Below are calculated estimated Vickers hardness and volume per atom for 15 crystals of space group Cm that contain phosphorus. The values come from MACE-MPA-0+D3(BJ) calculations run in MACE.

| crystal | estimated Vickers hardness (GPa) | volume per atom (Å³) |
|---|---|---|
| Al4Ga4PN7 | 12.18 | 11.95 |
| Al6GaP7 | 6.52 | 20.16 |
| Ga6AsP5 | 6.23 | 20.65 |
| Ga6SbAs2P3 | 5.88 | 22.36 |
| Al6SbAs2P3 | 5.85 | 22.13 |
| Al3Ga2InAs5P | 5.14 | 23.22 |
| Ga3In3AsP5 | 5.11 | 23.53 |
| Ga5InAs5P | 4.94 | 23.40 |
| Al3In3SbAs2P3 | 4.45 | 25.06 |
| Al6Sb5P | 4.11 | 27.12 |
| Al3In3Sb2As2P2 | 4.00 | 26.15 |
| In3AsPN | 3.97 | 22.44 |
| Ga2In4Sb3P3 | 3.52 | 27.78 |
| In6SbAs2P3 | 3.46 | 28.03 |
| In6SbAs4P | 3.28 | 29.04 |

Across the table, the estimated Vickers hardness largely falls as the volume per atom rises. Ga3In3AsP5 has a larger volume per atom than In3AsPN, 23.53 Å³ against 22.44 Å³, but a higher estimated Vickers hardness, 5.11 GPa against 3.97 GPa. This runs against the trend.